# Crystals of three elements: density and volume per atom

Below are density and volume per atom of 7 crystals of three elements, all computed with r2SCAN+D3(BJ) in the unnamed plane-wave code.

| crystal | density (g/cm³) | volume per atom (Å³) |
|---|---|---|
| TaMo3Se8 (Cm) | 7.362 | 20.7 |
| Sn2Se3S (P3m1) | 5.747 | 24.4 |
| Zr4Se5S3 (P1) | 5.395 | 22.0 |
| MoSn3S8 (P-6m2) | 4.591 | 21.4 |
| YZrCl2 (R3m) | 4.173 | 25.0 |
| Al2SbP (R3m) | 3.517 | 24.4 |
| AlB3P4 (Imm2) | 2.116 | 18.0 |

The volume per atom is largest for YZrCl2, at 25.0 Å³, and smallest for AlB3P4, at 18.0 Å³. No clear link between density and volume per atom appears here. The density follows from the mean atomic mass over the volume per atom, times 1.6605 to convert from u/Å³ to g/cm³.